**Table of defect formation energy, maximum shift of a host atom and outward shift of the neighbours for point defects in crystals that contain indium**

This table holds 10 point defects in crystals that contain indium. Each row gives the defect formation energy, maximum shift of a host atom and outward shift of the neighbours, calculated with SevenNet-0+D3(BJ) in SevenNet.

| crystal | crystal structure | defect | defect formation energy (eV) | max. shift of a host atom (Å) | mean outward shift of neighbours (Å) |
|---|---|---|---|---|---|
| In2SeS | P-6m2 | In vacancy (next to 1 In and 3 S), cell of 31 atoms | 2.61 | 1.2 | 0.0 |
| NaSrIn3P4 | P-43m | In vacancy, cell of 35 atoms | 2.13 | 1.2 | 0.5 |
| AlGa2In2As5 | R3m | In-on-As antisite (site 2 of 5), cell of 30 atoms | 1.37 | 0.3 | 0.1 |
| AlInO3 | P6_3/mmc | Al vacancy, cell of 29 atoms | 11.54 | 0.3 | 0.2 |
| AlIn3N4 | P-43m | Al-on-In antisite, cell of 32 atoms | −2.56 | 0.2 | −0.2 |
| YSc2In3N6 | P3m1 | Sc vacancy (site 1 of 2), cell of 35 atoms | 6.38 | 0.2 | 0.2 |
| In3SbAs2 | Cm | As-on-Sb antisite (site 2 of 2), cell of 24 atoms | −0.28 | 0.2 | −0.1 |
| GaInSeS | P-3m1 | In-on-Ga antisite, cell of 32 atoms | 0.05 | 0.2 | 0.1 |
| GaInAsP | R3m | In-on-As antisite, cell of 28 atoms | 1.55 | 0.2 | 0.1 |
| GaIn3Se4 | P3m1 | Ga-on-In antisite (site 3 of 3), cell of 32 atoms | −0.12 | 0.1 | −0.1 |

The defect formation energy and the outward shift of the neighbours tend to rise together. A higher defect formation energy usually goes with a larger outward shift of the neighbours. An exception is the In vacancy in In2SeS against the In-on-As antisite in AlGa2In2As5. Its defect formation energy is higher (2.61 eV against 1.37 eV), yet its outward shift of the neighbours is smaller (0.0 Å against 0.1 Å). Here the defects are neutral. We give their energies for atoms exchanged with the pure elements.